What follows is a table of 9 crystals that contain sodium. The band gap and effective electron mass in it were calculated at the PBEsol level with Quantum ESPRESSO 7.5.

| crystal | structure | band gap (eV) | electron mass (mₑ) |
|---|---|---|---|
| NaGaTe2 | I-42d | 1.4 | 0.186 |
| NaGaSi2O6 | C2/c | 4.4 | 0.415 |
| Na2AlGaO4 | C2/m | 3.8 | 0.345 |
| Na3AlF6 | Fm-3m | 5.9 | 0.570 |
| Na2Ga2SiGe3O12 | P1 | 3.2 | 0.350 |
| NaMgF3 | Cmcm | 6.7 | 0.531 |
| Na2ZnSnO4 | P-1 | 1.9 | 0.295 |
| CsNa2CuTe2 | P4mm | 0.5 | 0.128 |
| Na4TlBrCl4 | R-3m | 3.4 | 1.047 |

The effective electron mass ranges from 0.128 mₑ for CsNa2CuTe2 up to 1.047 mₑ for Na4TlBrCl4. There is a general tendency for the effective electron mass to be larger when the band gap is larger, but it is a tendency, not a strict rule. NaGaSi2O6 and Na4TlBrCl4 go against the trend. The band gap is larger for NaGaSi2O6 (4.4 eV versus 3.4 eV), but the effective electron mass of NaGaSi2O6 (0.415 mₑ) is smaller than that of Na4TlBrCl4 (1.047 mₑ). Keep in mind that PBEsol tends to give band gaps below the measured values.